For 13 crystals of four elements I computed the band gap, elastic constant C13 and shear modulus with PBE+D3 in CP2K. The table gives the results. I cannot tell from calculations of this kind whether all of these crystals can be made, and some exist only on paper.

```json
[
  {"crystal": "CaLi4Se2I2 (P4/mmm)", "band gap (eV)": 2.5, "C13 (GPa)": 19, "shear modulus (GPa)": 11.9},
  {"crystal": "SrLi4Se2I2 (P4/mmm)", "band gap (eV)": 2.2, "C13 (GPa)": 16, "shear modulus (GPa)": 11.4},
  {"crystal": "BaLi4Se2I2 (P4/mmm)", "band gap (eV)": 1.4, "C13 (GPa)": 13, "shear modulus (GPa)": 10.0},
  {"crystal": "AlGa2As2P (I-4m2)", "band gap (eV)": 1.2, "C13 (GPa)": 50, "shear modulus (GPa)": 44.1},
  {"crystal": "LiAgBrCl (P4/mmm)", "band gap (eV)": 1.0, "C13 (GPa)": 28, "shear modulus (GPa)": 13.5},
  {"crystal": "GaBSbAs (R3m)", "band gap (eV)": 0.7, "C13 (GPa)": 28, "shear modulus (GPa)": 57.2},
  {"crystal": "AlIn2AsP2 (P3m1)", "band gap (eV)": 0.5, "C13 (GPa)": 35, "shear modulus (GPa)": 32.4},
  {"crystal": "AlInCu2Te4 (I-4)", "band gap (eV)": 0.4, "C13 (GPa)": 44, "shear modulus (GPa)": 20.4},
  {"crystal": "Al2GePbI2 (P3m1)", "band gap (eV)": 0.0, "C13 (GPa)": 13, "shear modulus (GPa)": 9.4},
  {"crystal": "GaInAsN (P3m1)", "band gap (eV)": 0.0, "C13 (GPa)": 44, "shear modulus (GPa)": 31.1},
  {"crystal": "AlTlAsP (P3m1)", "band gap (eV)": 0.0, "C13 (GPa)": 30, "shear modulus (GPa)": 28.8},
  {"crystal": "Sr2Zn4InTl (R-3m)", "band gap (eV)": 0.0, "C13 (GPa)": 26, "shear modulus (GPa)": 14.3},
  {"crystal": "Sn2TeSeS2 (P3m1)", "band gap (eV)": 0.0, "C13 (GPa)": 15, "shear modulus (GPa)": 13.9}
]
```

Replacing one element by the next in its group, as in CaLi4Se2I2 19 GPa, SrLi4Se2I2 16 GPa, BaLi4Se2I2 13 GPa, lowers the elastic constant C13 at each step. Broadly, the elastic constant C13 rises with the shear modulus across the table, though not in every case. An exception to this tendency: GaBSbAs has a shear modulus of 57.2 GPa, above the 20.4 GPa of AlInCu2Te4, but its elastic constant C13 (28 GPa) is lower than that of AlInCu2Te4 (44 GPa).